### The gap between filled and empty levels and maximum atomic spin moment of point defects in crystals that contain magnesium

For this part of the work we calculated the gap between filled and empty levels and maximum atomic spin moment of 10 point defects in crystals that contain magnesium, using LAK as implemented in VASP, and the results are collected in the table below. The structures used here were relaxed beforehand with r2SCAN.

```json
[
  {"crystal": "Mg3Te2Se", "crystal structure": "I-4m2", "defect": "6.67% Mn", "gap between filled and empty levels (eV)": 2.9, "max. spin moment of an atom (μB)": 4.42},
  {"crystal": "Mg2VBr6", "crystal structure": "P-31m", "defect": "16.7% Se", "gap between filled and empty levels (eV)": 0.8, "max. spin moment of an atom (μB)": 2.35},
  {"crystal": "CaMgF4", "crystal structure": "P4/mmm", "defect": "Ag-doped, cell of 24 atoms", "gap between filled and empty levels (eV)": 0.0, "max. spin moment of an atom (μB)": 0.60},
  {"crystal": "MgZn3O4", "crystal structure": "P3m1", "defect": "16.7% Ag", "gap between filled and empty levels (eV)": 0.0, "max. spin moment of an atom (μB)": 0.54},
  {"crystal": "Mg2ZnO3", "crystal structure": "P-3m1", "defect": "Ag-doped, cell of 24 atoms", "gap between filled and empty levels (eV)": 0.6, "max. spin moment of an atom (μB)": 0.47},
  {"crystal": "MgF2", "crystal structure": "P4_2/mnm", "defect": "In-doped, cell of 24 atoms", "gap between filled and empty levels (eV)": 0.1, "max. spin moment of an atom (μB)": 0.46},
  {"crystal": "MgZn2O3", "crystal structure": "Pmm2", "defect": "Zn vacancy (site 1 of 3), cell of 23 atoms", "gap between filled and empty levels (eV)": 0.0, "max. spin moment of an atom (μB)": 0.38},
  {"crystal": "MgS", "crystal structure": "wurtzite", "defect": "H interstitial, cell of 37 atoms", "gap between filled and empty levels (eV)": 2.4, "max. spin moment of an atom (μB)": 0.33},
  {"crystal": "MgAl2S4", "crystal structure": "spinel", "defect": "Mg vacancy, cell of 27 atoms", "gap between filled and empty levels (eV)": 0.0, "max. spin moment of an atom (μB)": 0.31},
  {"crystal": "MgO2", "crystal structure": "Pa-3", "defect": "12.5% B", "gap between filled and empty levels (eV)": 1.6, "max. spin moment of an atom (μB)": 0.30}
]
```

Knowing the maximum atomic spin moment of a crystal in this table tells us little about its gap between filled and empty levels.